Maximum gap near the Fermi level and outward shift of the neighbours of point defects in crystals that contain potassium, calculated values

We report the maximum gap near the Fermi level and outward shift of the neighbours of 7 point defects in crystals that contain potassium. Each value was calculated with LDA, as implemented in VASP.

| crystal | crystal structure | defect | max. gap near the Fermi level (eV) | mean outward shift of neighbours (Å) |
|---|---|---|---|---|
| CsKO | half-Heusler | K vacancy, cell of 47 atoms | 1.79 | 0.599 |
| RbKSn2O3 | R-3m | K vacancy, cell of 27 atoms | 1.09 | 0.178 |
| K2TaNbO6 | P4/mmm | O vacancy (next to 2 Ta), cell of 29 atoms | 1.83 | 0.147 |
| RbKIBr | R3m | Rb-on-K antisite, cell of 28 atoms | 3.68 | 0.080 |
| K2Se | antifluorite | Se vacancy, cell of 23 atoms | 1.43 | 0.079 |
| KLaTi2O6 | P4/mmm | K vacancy, cell of 39 atoms | 1.91 | 0.035 |
| KMgSb | P4/nmm | Mg vacancy, cell of 23 atoms | 1.24 | 0.002 |

No systematic trend connects the outward shift of the neighbours with the maximum gap near the Fermi level in the table. The outward shift of the neighbours spans from 0.002 Å for the Mg vacancy in KMgSb to 0.599 Å for the K vacancy in CsKO. For the 4 crystals that contain oxygen, the mean outward shift of the neighbours is 0.240 Å. The remaining crystals average 0.054 Å.